## Results for crystals of three elements: density, mean nearest-neighbour distance and formation energy

Calculations with r2SCAN in the unnamed plane-wave code were carried out for 10 crystals of three elements. The table gives the resulting density, mean nearest-neighbour distance and formation energy. The column for mean atomic mass is computed from the formula of each crystal and is independent of the method used.

```
crystal   structure  density (g/cm³)  mean nearest-neighbour distance (Å)  mean atomic mass (u)  formation energy (eV/atom)
Fe3OsB8        Amm2              7.7                                 1.87                    37                      -0.133
V3CN2          Amm2              5.7                                 1.93                    32                      -0.846
LaTaO4       Pmn2_1              4.4                                 1.96                    64                      -3.269
MgCdO2         P3m1              5.0                                 2.02                    42                      -1.970
Ca2In2O5       Pmm2              4.6                                 2.08                    43                      -2.302
TiTaN2        P-6m2             10.6                                 2.16                    64                      -1.565
Zr3HfN4       Pm-3m              8.8                                 2.29                    64                      -1.929
Y2Ni3S2        R-3m              5.9                                 2.36                    60                      -0.911
WMoSi           R3m             11.4                                 2.67                   103                       0.254
LuAuGe       P6_3mc             12.3                                 2.72                   148                      -0.831
```

The largest mean nearest-neighbour distance in the table belongs to LuAuGe (2.72 Å), the smallest to Fe3OsB8 (1.87 Å). There is a general tendency for the mean nearest-neighbour distance to be larger in crystals with a higher mean atomic mass. One departure from the trend concerns LaTaO4 and Ca2In2O5. With a mean atomic mass of 64 u, LaTaO4 lies above Ca2In2O5 at 43 u, but its mean nearest-neighbour distance, 1.96 Å, is smaller than that of Ca2In2O5, 2.08 Å.